For 10 point defects in crystals that contain magnesium I calculated the distance to the site's neighbours and maximum gap near the Fermi level with PBE, running the calculations in VASP. The results are in the table that follows.

| crystal | crystal structure | defect | mean distance to neighbours (Å) | max. gap near the Fermi level (eV) |
|---|---|---|---|---|
| MgZn3O4 | P3m1 | 5.56% Al | 1.812 | 0.790 |
| MgZn3Cd2O6 | R3 | Sb-doped, cell of 24 atoms | 2.141 | 0.520 |
| MgZn2CdO4 | Pm | Ga-doped, cell of 32 atoms | 1.899 | 0.790 |
| Mg2Al3GaO8 | C2/m | In-doped, cell of 28 atoms | 2.173 | 2.957 |
| MgO | rock salt | N-doped, cell of 54 atoms | 2.143 | 3.690 |
| Mg3P2 | Ia-3 | As-doped, cell of 40 atoms | 2.651 | 1.548 |
| MgSnAs2 | I-42d | Al-doped, cell of 32 atoms | 2.490 | 0.523 |
| MgCdO2 | P3m1 | Ga-doped, cell of 36 atoms | 1.929 | 0.595 |
| Mg3Cd3Te5Se | P3m1 | 16.7% In | 2.979 | 0.452 |
| Mg3Zn5O8 | Imm2 | Cd-doped, cell of 32 atoms | 2.196 | 1.272 |

I find the largest distance to the site's neighbours for Mg3Cd3Te5Se with 16.7% In, 2.979 Å, and the smallest for MgZn3O4 with 5.56% Al, 1.812 Å. As far as this table goes, the distance to the site's neighbours does not follow the maximum gap near the Fermi level in any recognisable way. Of the crystals in the table, 7 contain oxygen. Their mean distance to the site's neighbours is 2.042 Å, while the others average 2.707 Å.